### Calculated degree of spin polarisation near the Fermi level, net spin moment per atom and density of states near the Fermi level for crystals of space group P4/nmm

Using VASP 6.6.1 with r2SCAN, degree of spin polarisation near the Fermi level, net spin moment per atom and density of states near the Fermi level were calculated for 8 crystals of space group P4/nmm. The table gives the results. Structures used here were first relaxed at the PBE level.

```
crystal    degree of spin polarisation (%)  net moment per atom (μB)  DOS within 0.2 eV of the Fermi level (states/eV per atom)
MgMnGe                                 2.9                     1.038                                                      0.503
CaTiBePb2                             15.9                     0.359                                                      0.328
NdFeSi                                48.3                     1.713                                                      2.315
Mn2As                                 21.2                     1.974                                                      0.682
LaCrPO                                29.2                     0.630                                                      0.255
MnGaGe                                 7.3                     0.938                                                      0.502
FeBiAsS                                9.6                     0.631                                                      0.412
CrBiPO                                55.2                     0.599                                                      0.269
```

Of all entries, NdFeSi has the highest density of states near the Fermi level (2.315 states/eV per atom) and LaCrPO the lowest (0.255 states/eV per atom). Broadly, where the net spin moment per atom is larger, the density of states near the Fermi level is higher too. Not every pair fits. LaCrPO has 0.630 μB for the net spin moment per atom and CaTiBePb2 has 0.359 μB, but the density of states near the Fermi level of LaCrPO (0.255 states/eV per atom) is lower than that of CaTiBePb2 (0.328 states/eV per atom).